### The density, transverse speed of sound and net spin moment per atom of crystals of three elements

For 6 crystals of three elements I calculated the density, transverse speed of sound and net spin moment per atom with PBEsol, running the calculations in the unnamed plane-wave code. The results are in the table that follows.

| crystal | structure | density (g/cm³) | transverse speed of sound (km/s) | net moment per atom (μB) |
|---|---|---|---|---|
| CaMnF6 | Fm-3m | 2.63 | 3.066 | 0.4 |
| Mg4NiO5 | C2/m | 4.24 | 5.262 | 0.2 |
| RbMnF3 | cubic perovskite | 4.40 | 2.634 | 0.0 |
| MgVSe2 | C2/m | 5.16 | 2.865 | 0.0 |
| FeRu2Pb | Heusler | 12.70 | 2.432 | 1.1 |
| Al2Ni3Pt3 | Fmmm | 13.18 | 2.757 | 0.1 |

Crystals with a higher transverse speed of sound mostly have a lower density. The tendency does not hold for Mg4NiO5 and CaMnF6. The transverse speed of sound of Mg4NiO5 is 5.262 km/s and that of CaMnF6 is 3.066 km/s, but the density of Mg4NiO5, 4.24 g/cm³, is higher than the 2.63 g/cm³ of CaMnF6.